Minimum direct gaps of crystals that contain lead

Using HSE06@PBE in GPAW 26.7.0, minimum direct gaps were calculated for 11 crystals that contain lead, and the table gives the results. All structures come from an earlier relaxation with r2SCAN, a different method. Mean atomic masses are taken from the formula and are not results of the calculations.

```
crystal     structure  minimum direct gap (eV)  mean atomic mass (u)
HfAl2PbO6      P4/mmm                      4.1                 53.56
LaNbPb2O6        Pmm2                      3.1                 74.22
MoPb2O5          C2/m                      4.3                 73.79
ZrSnPb2O6        Pmm2                      3.9                 72.03
Zr2HfPb3O9       Cmmm                      3.5                 75.10
PbS            P6_3mc                      1.3                119.63
BaZr2PbO6       I-42m                      4.8                 62.30
Sr2HfPbO6        C2/m                      4.0                 65.69
CaPbF6          Fm-3m                      6.0                 45.16
Pb4SeS3          C2/m                      0.8                125.49
InPbI3           Cmcm                      2.5                140.54
```

- As a rule, a higher mean atomic mass goes with a smaller minimum direct gap in this table.
- Compare MoPb2O5 with Sr2HfPbO6: MoPb2O5 has the higher mean atomic mass, 73.79 u against 65.69 u, and still its minimum direct gap (4.3 eV) is larger than that of Sr2HfPbO6 (4.0 eV).
- The 7 crystals that contain oxygen have a mean minimum direct gap of 4.0 eV, the others one of 2.6 eV.